Volume per atom and density, computed for crystals that contain sulfur

We calculated volume per atom and density for 10 crystals that contain sulfur with r2SCAN, using the unnamed plane-wave code, and put the results in the table below. The mean atomic mass follows directly from the chemical formula, so no calculation was needed for it.

```
crystal	volume per atom (Å³)	mean atomic mass (u)	density (g/cm³)
KScS2 (P4/mmm)	22.2	37	2.77
Ga2S3 (P-3m1)	20.0	47	3.91
ZnS (Cm)	19.6	49	4.13
Zn2S3 (P-3m1)	17.4	45	4.33
MoS2 (P-3m1)	18.7	53	4.74
ZnS (CsCl type)	16.1	49	5.04
TiPbS3 (cubic perovskite)	21.5	70	5.42
TlAgS2 (P-4m2)	25.7	94	6.08
PbS (NiAs type)	27.0	120	7.36
PtS (NiAs type)	16.6	114	11.37
```

In most cases, a crystal with a higher mean atomic mass also has a higher density. It doesn't hold for Ga2S3 compared with Zn2S3. Its mean atomic mass is higher (47 u against 45 u), yet its density, at 3.91 g/cm³, is lower than that of Zn2S3, at 4.33 g/cm³. For Ga2S3, the heavier atoms would point to a higher density, but they are spread out more, 20.0 Å³ per atom versus 17.4 Å³ for Zn2S3. With density being mean atomic mass over volume per atom, that makes Ga2S3 the less dense one. PtS has the highest density here, 11.37 g/cm³. At the other end is KScS2, with 2.77 g/cm³.